The following table holds the minimum optical phonon frequency, volume per atom and shear modulus of 8 crystals of space group Cmcm. The values come from calculations in UPET 0.3.1 with PET-OMAD-S.

| crystal | min. optical phonon at Γ (cm⁻¹) | volume per atom (Å³) | shear modulus (GPa) |
|---|---|---|---|
| Si | 54.57 | 21.56 | 43.35 |
| K2AuP | 44.01 | 27.21 | 10.26 |
| LaPt | 55.84 | 24.66 | 6.93 |
| InBr | 21.94 | 30.36 | 8.11 |
| In2PbP2 | 29.99 | 23.97 | 16.05 |
| ZrPt | 89.71 | 18.68 | 51.70 |
| Ag2SiO3 | 22.61 | 14.20 | 27.70 |
| Li2CrO4 | 80.42 | 10.63 | 24.84 |

ZrPt shows the highest shear modulus in the table, 51.70 GPa. The lowest shear modulus, 6.93 GPa, belongs to LaPt. Across the table, the shear modulus mostly decreases as the volume per atom increases. Si and Li2CrO4 depart from this tendency. The volume per atom of Si is larger (21.56 Å³ against 10.63 Å³), but its shear modulus is higher (43.35 GPa against 24.84 GPa).